Density, density of states near the Fermi level, band gap and volume per atom for a set of crystals that contain scandium

For 9 crystals that contain scandium, the table gives the density, density of states near the Fermi level, band gap and volume per atom as calculated with vdW-DF-cx. The calculations were run in SIESTA.

| crystal | density (g/cm³) | DOS within 0.2 eV of the Fermi level (states/eV per atom) | band gap (eV) | volume per atom (Å³) |
|---|---|---|---|---|
| ScGaGe2Te5 (P3m1) | 5.9 | 0.347 | 0.000 | 28.015 |
| La2ScTa (Pmm2) | 8.2 | 1.327 | 0.000 | 25.643 |
| ScIn3 (Cu3Au type) | 7.2 | 0.476 | 0.000 | 22.484 |
| ScVCl6 (P-31m) | 2.6 | 0.740 | 0.000 | 24.783 |
| Sc2SnTe4 (R3m) | 5.6 | 0.220 | 0.000 | 30.309 |
| ScInGeS (P3m1) | 4.4 | 0.227 | 0.000 | 24.820 |
| KScRu2O6 (P4/mmm) | 5.5 | 0.611 | 0.000 | 11.489 |
| Sc2AlAs3 (P-6m2) | 4.7 | 0.187 | 0.000 | 20.179 |
| Sc2SnTe4 (R-3m) | 5.4 | 0.902 | 0.000 | 31.783 |

Knowing the volume per atom of one of these crystals doesn't tell you much about its density. The density is the mean atomic mass divided by the volume per atom. With the mass in u and the volume in Å³, multiplying by 1.6605 gives g/cm³.